**Results for crystals of space group P2_1/m: band gaps**

The table gives band gaps of 15 crystals of space group P2_1/m. These are calculated values, obtained with TPSS in VASP. All geometries come from a prior relaxation with PBEsol. The calculations do not give the mean atomic mass. The formula fixes it.

| crystal | band gap (eV) | mean atomic mass (u) |
|---|---|---|
| KIO3 | 3.10 | 42.8 |
| GeSO3 | 3.36 | 30.5 |
| NaClO3 | 5.35 | 21.3 |
| In2BiSb | 0.00 | 140.1 |
| ZrHfCN | 0.00 | 73.9 |
| KClO3 | 5.72 | 24.5 |
| LiClO3 | 5.31 | 18.1 |
| MgSnO2 | 1.85 | 43.8 |
| Hf2VN3 | 0.00 | 75.0 |
| Si2SnN4 | 2.30 | 33.0 |
| PbSO3 | 3.49 | 57.5 |
| TiPdSi2 | 0.00 | 52.6 |
| SrSO3 | 4.61 | 33.5 |
| CsClO3 | 5.81 | 43.3 |
| Si2GeN4 | 3.84 | 26.4 |

The trend is negative. Crystals whose mean atomic mass is higher usually show a smaller band gap. An exception: CsClO3 has a higher mean atomic mass than Si2GeN4 (43.3 u, 26.4 u), but a larger band gap (5.81 eV, 3.84 eV). Grouped by whether they contain chlorine: mean band gap is 5.55 eV for the 4 that do and 2.05 eV for those that do not. MgSnO2 (43.8 u) and CsClO3 (43.3 u) are close in mean atomic mass. Their band gap values, 1.85 eV and 5.81 eV, are well apart.